Results for crystals of space group R-3: minimum direct gaps

The table below lists the minimum direct gaps I have calculated so far for 13 crystals of space group R-3, using PBEsol in GPAW. The crystal structures used here had already been relaxed with r2SCAN before I ran these calculations. The mean atomic mass column is taken from the formulas and not from any of the runs.

| crystal | mean atomic mass (u) | minimum direct gap (eV) |
|---|---|---|
| ScInO3 | 42 | 3.328 |
| TeSO6 | 32 | 1.476 |
| CaZnC2O6 | 23 | 4.921 |
| NbGaBr6 | 80 | 0.747 |
| NbGaCl6 | 47 | 1.259 |
| NiSnO3 | 45 | 0.889 |
| WTeO6 | 51 | 2.319 |
| CdTiO3 | 42 | 2.985 |
| AlInO3 | 38 | 2.771 |
| ZnCdC2O6 | 30 | 4.006 |
| Te | 128 | 0.676 |
| NbGaF6 | 35 | 3.216 |
| BaSnB2O6 | 37 | 3.963 |

Broadly, a crystal with a higher mean atomic mass has a smaller minimum direct gap in these results. The trend fails for ScInO3 and TeSO6. ScInO3 leads in mean atomic mass, 42 u to 32 u, and yet its minimum direct gap of 3.328 eV is larger than the 1.476 eV of TeSO6.

I find the largest minimum direct gap for CaZnC2O6, at 4.921 eV, and the smallest minimum direct gap for Te, at 0.676 eV. For the 9 entries that contain oxygen, I get a mean minimum direct gap of 2.962 eV. The other crystals give a mean of 1.474 eV.